Crystals of four elements: effective electron mass and minimum direct gap

Each row of the table belongs to one of 8 crystals of four elements and gives effective electron mass and minimum direct gap, calculated with r2SCAN in VASP 6.6.1. The crystal structures were relaxed beforehand with another method, PBEsol.

```
crystal     structure  electron mass (mₑ)  minimum direct gap (eV)
Sc2Al3B3N8         Pm               1.370                     2.57
La2ScAlO6        I4/m               0.673                     4.02
ScAlBi2O6          R3               0.550                     3.43
BaSr2Hf3O9     P4/mmm               0.481                     4.58
Lu2GaInO6          R3               0.324                     3.25
Zn3AlGaO6         R3m               0.261                     1.86
CsRbPb2Br6     P4/mmm               0.216                     1.93
CdPbTeSe          R3m               0.178                     1.19
```

The effective electron mass and the minimum direct gap tend to rise together: a crystal whose effective electron mass is larger usually has a larger minimum direct gap. Compare Sc2Al3B3N8 with BaSr2Hf3O9: Sc2Al3B3N8 has the larger effective electron mass, 1.370 mₑ against 0.481 mₑ, and still its minimum direct gap (2.57 eV) is smaller than that of BaSr2Hf3O9 (4.58 eV). Looking at the effective electron mass alone, the range runs from 0.178 mₑ for CdPbTeSe to 1.370 mₑ for Sc2Al3B3N8. On average, the effective electron mass is 0.864 mₑ for the 3 crystals that contain scandium and 0.292 mₑ for the others.